## Elastic constant C13, elastic constant C11, elastic constant C33 and lattice parameter a for crystals of space group P-4m2 that contain tellurium

Listed below are 11 crystals of space group P-4m2 that contain tellurium. For each, the elastic constant C13, elastic constant C11, elastic constant C33 and lattice parameter a were calculated with PBEsol, using GPAW.

| crystal | C13 (GPa) | C11 (GPa) | C33 (GPa) | a (Å) |
|---|---|---|---|---|
| In3CuP2Te2 | 47.39 | 97.15 | 81 | 4.255 |
| In3AgP2Te2 | 46.20 | 86.52 | 75 | 4.297 |
| In3AuP2Te2 | 49.49 | 87.56 | 78 | 4.309 |
| Cd2TeS | 44.15 | 78.37 | 61 | 4.353 |
| NaZnCuTe2 | 33.14 | 78.43 | 73 | 4.381 |
| In3AgAs2Te2 | 42.47 | 79.37 | 68 | 4.389 |
| NaMgCuTe2 | 28.25 | 67.70 | 66 | 4.466 |
| NaCdCuTe2 | 31.88 | 67.99 | 67 | 4.503 |
| In3AgSb2Te2 | 37.00 | 71.88 | 58 | 4.569 |
| MgCdTe2 | 33.77 | 60.59 | 49 | 4.572 |
| HgCdTe2 | 36.42 | 65.20 | 53 | 4.597 |

In most cases, the crystal with the larger lattice parameter a has the lower elastic constant C11. Some pairs break this pattern. Against the trend, the elastic constant C11 of In3AgAs2Te2 is higher than that of Cd2TeS, at 79.37 GPa against 78.37 GPa. This holds although the lattice parameter a of In3AgAs2Te2 is larger, at 4.389 Å against 4.353 Å.

Not every crystal listed here is known to be synthesizable. Some exist only as calculated structures.